## Mean nearest-neighbour distance and longitudinal speed of sound of crystals of space group R3

Mean nearest-neighbour distance and longitudinal speed of sound of 17 crystals of space group R3, from CHGNet 0.3.0 calculations in the chgnet package.

| crystal | mean nearest-neighbour distance (Å) | longitudinal speed of sound (km/s) |
|---|---|---|
| Hf2AgSbO6 | 2.06 | 4.14 |
| WSn3Pb3O12 | 2.09 | 4.21 |
| Fe2RuBiO6 | 2.06 | 4.38 |
| InFe2BiO6 | 2.06 | 4.62 |
| Hf2FeNiO6 | 2.05 | 4.88 |
| BaZrFe2O6 | 2.08 | 5.28 |
| Li2NbBiO6 | 1.99 | 5.32 |
| AlFe2BiO6 | 2.00 | 5.46 |
| LaScAlBiO6 | 2.04 | 5.53 |
| Ti2MnSnO6 | 1.98 | 5.71 |
| Sc2FeRuO6 | 2.04 | 5.84 |
| Ti2CdNiO6 | 1.95 | 5.91 |
| Ti2CoNiO6 | 1.92 | 6.17 |
| Ti2FeNiO6 | 1.93 | 6.36 |
| Cr3NiO6 | 1.98 | 6.41 |
| InNi2PO6 | 1.84 | 6.43 |
| ScFe3O6 | 2.01 | 6.66 |

Mostly, a crystal with a larger mean nearest-neighbour distance has a lower longitudinal speed of sound. ScFe3O6 and Ti2CdNiO6 go against this. ScFe3O6 has the larger mean nearest-neighbour distance (2.01 Å against 1.95 Å) but a higher longitudinal speed of sound (6.66 km/s against 5.91 km/s). The same holds for Sc2FeRuO6 against Li2NbBiO6, where the mean nearest-neighbour distance is larger for Sc2FeRuO6 (2.04 Å against 1.99 Å) while the longitudinal speed of sound is higher (5.84 km/s against 5.32 km/s). Despite close mean nearest-neighbour distance values of 2.00 Å and 2.01 Å, AlFe2BiO6 and ScFe3O6 differ clearly in longitudinal speed of sound: 5.46 km/s and 6.66 km/s. WSn3Pb3O12 has the largest mean nearest-neighbour distance (2.09 Å), and InNi2PO6 has the smallest mean nearest-neighbour distance (1.84 Å).